# Elastic constant C11 and elastic constant C33 of crystals of two elements

We ran MACE-MPA-0 calculations in MACE on 14 crystals of two elements, and what you see in the table are the resulting elastic constant C11 and elastic constant C33.

| crystal | C11 (GPa) | C33 (GPa) |
|---|---|---|
| Zr3C (R-3c) | 175.3 | 202.7 |
| TiN (NiAs type) | 565.7 | 565.3 |
| FeSn2 (P4/mmm) | 96.5 | 132.7 |
| Ge2Sn (P3m1) | 93.0 | 100.0 |
| Ti2Zn (P6_3/mmc) | 197.9 | 194.3 |
| TiV (I4_1/amd) | 135.2 | 133.1 |
| Ti3Ru2 (I4/mmm) | 370.9 | 365.6 |
| Zr4N3 (R3m) | 329.8 | 309.1 |
| Al4Pt (I4/m) | 183.3 | 170.9 |
| SnSb7 (R3m) | 65.3 | 34.5 |
| AuPd (P4/mmm) | 176.2 | 165.3 |
| InSn3 (I-42d) | 56.3 | 71.6 |
| V2O3 (R-3c) | 282.3 | 247.9 |
| FeAu4 (R-3m) | 153.0 | 174.4 |

Among these crystals, TiN has the highest elastic constant C11, 565.7 GPa, while InSn3 has the lowest, 56.3 GPa. If you sort by elastic constant C11, you'll see that the elastic constant C33 mostly goes up along with it, so a higher elastic constant C11 tends to come with a higher elastic constant C33. Against the trend, Al4Pt has a higher elastic constant C11 than Zr3C, 183.3 GPa against 175.3 GPa, and an elastic constant C33 that is lower, 170.9 GPa against 202.7 GPa. Likewise for AuPd and FeAu4: AuPd comes with the higher elastic constant C11 (176.2 GPa versus 153.0 GPa), and still the elastic constant C33 of AuPd is lower than that of FeAu4, 165.3 GPa as opposed to 174.4 GPa. The 4 crystals that contain tin have a mean elastic constant C11 of 77.8 GPa, and the rest have one of 257.0 GPa.